## Minimum direct gaps of crystals of space group P-6m2

Calculated values of minimum direct gaps for 11 crystals of space group P-6m2 follow. Method: PBEsol+D3(BJ). Program: GPAW. Geometries come from a prior relaxation with PBE+D3(BJ). The mean atomic mass is taken from the formula, not from any calculation.

| crystal | mean atomic mass (u) | minimum direct gap (eV) |
|---|---|---|
| AlB5N6 | 13.76 | 2.5 |
| GaInSeS | 73.89 | 0.6 |
| B2PN | 16.65 | 0.6 |
| GaBAsN | 42.37 | 0.7 |
| AlGa5N6 | 38.30 | 1.7 |
| In2SeS | 85.17 | 0.4 |
| AlBN2 | 16.45 | 2.2 |
| InSe | 96.90 | 0.2 |
| GeSiC2 | 31.18 | 1.4 |
| GaSe | 74.35 | 0.7 |
| GaAlN2 | 31.18 | 2.0 |

Where the mean atomic mass is higher, the minimum direct gap is mostly smaller. The tendency fails for AlGa5N6 compared with B2PN: mean atomic mass 38.30 u against 16.65 u, yet minimum direct gap 1.7 eV against 0.6 eV, so its minimum direct gap is larger despite its higher mean atomic mass. Similar mean atomic mass does not imply similar minimum direct gap: B2PN and AlBN2 have 16.65 u and 16.45 u but 0.6 eV and 2.2 eV. The minimum direct gap averages 2.1 eV among the 4 crystals that contain aluminium and 0.7 eV among the others. The minimum direct gap ranges from 0.2 eV for InSe to 2.5 eV for AlB5N6.